Calculated outward shift of the neighbours and maximum shift of a host atom for carbon vacancies

This table lists the outward shift of the neighbours and maximum shift of a host atom of 10 carbon vacancies. We calculate all values with PET-OMat-S in UPET 0.3.1.

| crystal | crystal structure | defect | mean outward shift of neighbours (Å) | max. shift of a host atom (Å) |
|---|---|---|---|---|
| Ta2CN | P3m1 | C vacancy, cell of 35 atoms | -0.22 | 0.4 |
| Si2GeC | P3m1 | C vacancy, cell of 35 atoms | -0.25 | 1.6 |
| Ge7C | P-43m | C vacancy, cell of 31 atoms | -0.04 | 0.1 |
| HfTi2CN2 | P-3m1 | C vacancy, cell of 23 atoms | 0.10 | 0.1 |
| WMoSi4C6 | P3m1 | C vacancy (site 5 of 6), cell of 47 atoms | -0.10 | 0.3 |
| SiC | P6_3mc | C vacancy (site 3 of 3), cell of 47 atoms | 0.06 | 0.1 |
| SnC | I-4m2 | C vacancy, −1.5% biaxial strain in the (001) plane, cell of 31 atoms | -0.07 | 0.1 |
| Hf2Mo2C3 | R3m | C vacancy (site 1 of 3), cell of 27 atoms | -0.03 | 0.1 |
| Si5GeC4 | Cm | C vacancy (site 3 of 4), cell of 29 atoms | -0.14 | 0.6 |
| Si3Ge5C4 | Pm | C vacancy (site 4 of 4), cell of 23 atoms | -0.20 | 1.0 |

For the 4 crystals that contain germanium, the maximum shift of a host atom averages 0.8 Å, compared with 0.2 Å for the rest. A larger maximum shift of a host atom generally goes with a smaller outward shift of the neighbours in this table. The C vacancy in Si5GeC4 and the C vacancy in Ta2CN run against this tendency: the C vacancy in Si5GeC4 has the larger maximum shift of a host atom (0.6 Å against 0.4 Å), yet its outward shift of the neighbours is larger (-0.14 Å against -0.22 Å).